This table gives calculated mean nearest-neighbour distance and minimum direct gap for 6 crystals that contain bismuth. All values come from PW91 calculations that we run in SIESTA 5.4.2.

```
crystal         mean nearest-neighbour distance (Å)  minimum direct gap (eV)
KBiTe2 (R-3m)                                  3.28                     1.26
NaBiSe2 (R-3m)                                 3.01                     1.28
AlBiO3 (R-3c)                                  2.03                     2.60
NaBiTe2 (R-3m)                                 3.21                     1.34
TaBiO4 (Cmmm)                                  2.06                     1.92
LiBiTe2 (R-3m)                                 3.07                     1.08
```

Of all the crystals here, KBiTe2 shows the largest mean nearest-neighbour distance, at 3.28 Å, while AlBiO3 shows the smallest mean nearest-neighbour distance, at 2.03 Å. Crystals with a larger mean nearest-neighbour distance tend to have a smaller minimum direct gap. KBiTe2 does not follow this trend. Its mean nearest-neighbour distance is larger than that of LiBiTe2 (3.28 Å against 3.07 Å), but its minimum direct gap is larger (1.26 eV against 1.08 eV). The mean nearest-neighbour distance is almost the same for AlBiO3 (2.03 Å) and TaBiO4 (2.06 Å). Their minimum direct gaps, 2.60 eV and 1.92 eV, are clearly different. The series LiBiTe2 3.07 Å, NaBiTe2 3.21 Å, KBiTe2 3.28 Å replaces one element by the next one down its group, and each step raises the mean nearest-neighbour distance.